Each of the 12 germanium-doped crystals in the table has its substitution energy, density of states near the Fermi level, distance to the site's neighbours and change in volume per atom from a calculation with PBEsol, run in the unnamed code.

| crystal | crystal structure | defect | substitution energy (eV) | DOS within 0.4 eV of the Fermi level (states/eV per atom) | mean distance to neighbours (Å) | change in volume (%) |
|---|---|---|---|---|---|---|
| Ni3Cu3Sb2 | P-4m2 | Ge-doped, cell of 32 atoms | -0.39 | 0.532 | 2.5770 | -1.6 |
| Zr2InC | P6_3/mmc | Ge-doped, cell of 32 atoms | -0.34 | 0.320 | 3.2008 | -1.2 |
| Pd5SnP | P4/mmm | Ge-doped, cell of 28 atoms | 0.62 | 0.404 | 2.7843 | -1.0 |
| ScPd6Sb | P4/mmm | Ge-doped, cell of 32 atoms | 0.16 | 0.435 | 2.7690 | -1.0 |
| RuO2 | P4_2/mnm | Ge-doped, cell of 24 atoms | -1.39 | 0.657 | 1.9216 | -0.7 |
| Nb2GaC | P6_3/mmc | Ge-doped, cell of 32 atoms | -0.03 | 0.409 | 2.9549 | -0.1 |
| GaFeCo2 | Heusler | Ge-doped, cell of 32 atoms | 0.02 | 0.534 | 2.4244 | 0.1 |
| Si5C | I-4m2 | Ge-doped, cell of 54 atoms | 0.17 | 0.107 | 2.3161 | 0.2 |
| ThTc2Si2 | I4/mmm | Ge-doped, +1.6% biaxial strain in the (001) plane, cell of 25 atoms | 0.52 | 0.869 | 2.4933 | 0.5 |
| YSi2 | I4_1/amd | Ge-doped, cell of 30 atoms | 0.13 | 0.417 | 2.4283 | 0.7 |
| FeSi | CsCl type | Ge-doped, cell of 32 atoms | 1.29 | 0.497 | 2.3945 | 0.8 |
| Al2CuO4 | spinel | Ge-doped, cell of 28 atoms | 2.65 | 0.472 | 1.9134 | 1.2 |

Of all entries, Ge-doped Al2CuO4 shows the highest substitution energy and Ge-doped RuO2 the lowest substitution energy. In general, the change in volume per atom is larger where the substitution energy is higher, though not in every case. Compare Ge-doped Pd5SnP with Ge-doped YSi2: a higher substitution energy for Ge-doped Pd5SnP (0.62 eV against 0.13 eV) comes with a smaller change in volume per atom (-1.0 % against 0.7 %).